Calculated band gaps are given here for 9 crystals of two elements. The method is GLLB-SC, and the program is GPAW. Relaxation of the structures was done separately, with PBE. Mean atomic masses come from the chemical formula alone.

| crystal | structure | mean atomic mass (u) | band gap (eV) |
|---|---|---|---|
| SiC | wurtzite | 20.0 | 3.9 |
| Si11Sn | Pmm2 | 35.6 | 0.5 |
| ZnCl2 | I-42d | 45.4 | 6.9 |
| Ga2S3 | Cc | 47.1 | 3.1 |
| SnO2 | P4_2/nmc | 50.2 | 2.4 |
| SiGe | Pmma | 50.4 | 0.5 |
| Rb2S3 | Cmc2_1 | 53.4 | 2.9 |
| CdS | zinc blende | 72.2 | 2.2 |
| PbF2 | Pnma | 81.7 | 7.2 |

Split the table by whether the crystals contain silicon. The 3 that do have a mean band gap of 1.6 eV. The others have a mean of 4.1 eV. The band gap does not follow the mean atomic mass in any clear way here.